## Calculated surface energy, net spin moment per atom and mean nearest-neighbour distance for films with (001) faces

Using VASP with PBE, surface energy, net spin moment per atom and mean nearest-neighbour distance were calculated for 8 films with (001) faces. The table gives the results.

```
crystal       crystal structure    film  surface energy (J/m²)  net moment per atom (μB)  mean nearest-neighbour distance (Å)
KFeSe2(001)                C2/c  10.4 Å                   0.42                     0.657                                 2.55
Sr2MnO4(001)             I4/mmm   6.3 Å                   0.54                     0.429                                 2.13
Sr2VO4(001)              I4/mmm  12.8 Å                   0.60                     0.114                                 2.13
NiPd(001)                  Pmmn  10.8 Å                   1.56                     0.563                                 2.53
FeNi(001)                  P2/m   6.2 Å                   1.95                     1.725                                 2.48
Ni(001)                     fcc  19.3 Å                   2.22                     0.631                                 2.47
Co(001)                   Fd-3m   7.6 Å                   2.39                     1.757                                 2.34
Fe2Ni(001)               I4/mmm  22.2 Å                   2.49                     1.941                                 2.49
```

A larger net spin moment per atom tends to come with a higher surface energy in this set. KFeSe2(001) and Sr2VO4(001) go against this: KFeSe2(001) has the larger net spin moment per atom (0.657 μB against 0.114 μB), yet its surface energy is lower, 0.42 J/m² against 0.60 J/m². The net spin moment per atom ranges from 0.114 μB for Sr2VO4(001) to 1.941 μB for Fe2Ni(001).